# Point defects in crystals that contain silver and their calculated defect formation energy and maximum gap near the Fermi level

Below, defect formation energy and maximum gap near the Fermi level for 16 point defects in crystals that contain silver. All of it was calculated in VASP at the PBEsol level.

```
crystal        crystal structure                                                              defect  defect formation energy (eV)  max. gap near the Fermi level (eV)
Cs2ScAgCl6                 Fm-3m                                        Cl vacancy, cell of 29 atoms                         3.654                               1.522
GaInAg2Se4                   I-4                                        Ga vacancy, cell of 31 atoms                         3.276                               0.241
CsAg2I3                     Cmcm                                   Cu interstitial, cell of 25 atoms                         2.059                               1.338
InAgS2                      Fdd2  S vacancy, −1% biaxial strain in the (110) plane, cell of 31 atoms                         1.884                               0.686
Cs2AgBiF6                  Fm-3m                                    H interstitial, cell of 31 atoms                         1.571                               1.290
ZrAg3Bi3S8                  R-3m                                 Ag-on-Bi antisite, cell of 30 atoms                         1.405                               0.540
AgPS3                       C2/m                                  S-on-Ag antisite, cell of 30 atoms                         1.205                               0.699
Ag2GeS3                   Cmc2_1                          S vacancy (next to 1 Ge), cell of 35 atoms                         1.179                               0.850
In2Ag3BiO6                  C2/m                          Ag vacancy (site 2 of 2), cell of 35 atoms                         1.018                               1.801
Li2AgAuO2                   Fmmm                                        Au vacancy, cell of 35 atoms                         0.909                               1.537
AlGaAg2Se4                   I-4                          Ag vacancy (site 2 of 2), cell of 31 atoms                         0.791                               0.880
LaAgF4                      R-3m                                        Ag vacancy, cell of 23 atoms                         0.338                               2.916
Ti3Ag2P6TeO24                 R3                                   Ti interstitial, cell of 37 atoms                         0.196                               2.097
AgH                     wurtzite                                         H vacancy, cell of 35 atoms                         0.182                               0.295
AgCl                   rock salt                                        Ag vacancy, cell of 31 atoms                         0.102                               0.919
LiAgSe                      P2_1                                   Li interstitial, cell of 25 atoms                        −0.201                               0.371
```

The Cl vacancy in Cs2ScAgCl6 has the highest defect formation energy in the table, 3.654 eV, while the Li interstitial in LiAgSe has the lowest, −0.201 eV. In this table, maximum gap near the Fermi level and defect formation energy show no clear relation.

All defects here are neutral. Their energies are for atoms exchanged with the pure elements.